Below you'll find the lattice parameter a and net spin moment per atom of 7 crystals of space group Fd-3m that contain boron. Everything was calculated in VASP at the PBE level. The mean atomic mass follows directly from the chemical formula, so no calculation was needed for it.

| crystal | a (Å) | net moment per atom (μB) | mean atomic mass (u) |
|---|---|---|---|
| Sc3Mn3B | 12.270 | 0.458 | 44.4 |
| Nb4Co2B | 11.810 | 0.235 | 71.5 |
| Cr4Pd2B | 11.256 | 0.328 | 61.7 |
| Mn2NiMo3B | 11.161 | 0.000 | 66.7 |
| Ni3Mo3B | 11.147 | 0.000 | 67.8 |
| Mn6W6B | 11.032 | 0.185 | 111.0 |
| Cr3Co3B | 10.563 | 0.000 | 49.1 |

The largest lattice parameter a in the table belongs to Sc3Mn3B, at 12.270 Å, and the smallest to Cr3Co3B, at 10.563 Å. Roughly speaking, crystals with a larger net spin moment per atom tend to have a larger lattice parameter a too. Mn6W6B and Mn2NiMo3B don't follow the trend. The net spin moment per atom of Mn6W6B is 0.185 μB, that of Mn2NiMo3B 0.000 μB, yet Mn6W6B has the smaller lattice parameter a: 11.032 Å against 11.161 Å.